This table gives mean nearest-neighbour distance and formation energy for 11 crystals that contain hafnium. They were computed in VASP at the r2SCAN level. The column of mean atomic mass is derived from the formula alone and involves no calculation.

```
crystal             mean nearest-neighbour distance (Å)  mean atomic mass (u)  formation energy (eV/atom)
HfTiO4 (P-42_1m)                                  1.978                    48                       −3.61
ZrHfSn2O8 (P2)                                    2.035                    53                       −2.84
HfMoCN (P-6)                                      2.097                    75                       −0.78
RbScHf2O6 (P4/mmm)                                2.117                    58                       −3.32
Hf3Nb5N8 (Amm2)                                   2.182                    70                       −1.52
Zr2HfCrN4 (C2/m)                                  2.186                    59                       −1.64
Zr3Hf3O2 (P1)                                     2.245                   105                       −1.53
Hf6TaNbC8 (C2/m)                                  2.282                    90                       −1.09
Hf8Al4CN3 (P-3m1)                                 2.412                    99                       −1.12
Hf5Pt3Si8 (Pm)                                    2.520                   106                       −0.64
Hf2SiGeTe8 (Pmmm)                                 2.791                   123                       −0.26
```

The largest mean nearest-neighbour distance in the table belongs to Hf2SiGeTe8, at 2.791 Å, and the smallest to HfTiO4, at 1.978 Å. A larger mean nearest-neighbour distance is, as a rule, accompanied by a higher mean atomic mass. Compare Zr2HfCrN4 and HfMoCN: the mean nearest-neighbour distance is 2.186 Å for Zr2HfCrN4 and 2.097 Å for HfMoCN, while the mean atomic mass is 59 u and 75 u. So the crystal with the larger mean nearest-neighbour distance here has the lower mean atomic mass.